This table gathers calculated values of work function and density of states near the Fermi level for 12 films that contain germanium. The calculations used r2SCAN and were run in GPAW. All structures had been relaxed with PBEsol before these calculations.

\begin{tabular}{lrrrr}
\hline
crystal & crystal structure & film & work function (eV) & DOS within 0.2 eV of the Fermi level (states/eV per atom) \\
\hline
SiGeP2(010) & Cm & 8.6 Å & 5.1 & 0.2 \\
PdPtSiGe(100) & Pmn2\_1 & 7.1 Å & 4.7 & 0.4 \\
W3Mo3Ge4P2(10-10) & – & 8 Å, P at the surface & 4.7 & 0.8 \\
WGe2(001) & I4/mmm & 8.2 Å & 4.6 & 0.6 \\
Ti3Mo2Ge10(001) & – & 11 Å, Mo at the surface & 4.5 & 0.7 \\
AgIrGe2(100) & Pmn2\_1 & 5.5 Å & 4.4 & 0.5 \\
TaGe2(0001) & P6\_222 & 4.5 Å & 4.3 & 0.6 \\
Ge3Sn3H2(10-10) & – & 11 Å, H-capped, H at the surface & 4.3 & 0.0 \\
W2MoSi5Ge(010) & Cm & 6.8 Å & 4.3 & 0.7 \\
YCu2Ge2(100) & I4/mmm & 8.0 Å & 4.3 & 0.4 \\
TiSiGe(100) & Fdd2 & 6.1 Å & 4.0 & 0.6 \\
CaGeBP(100) & – & 8 Å, Ge at the surface & 3.7 & 0.3 \\
\hline
\end{tabular}

The work function is largest for SiGeP2(010) (5.1 eV) and smallest for CaGeBP(100) (3.7 eV). In this table, the work function and the density of states near the Fermi level show no clear relation.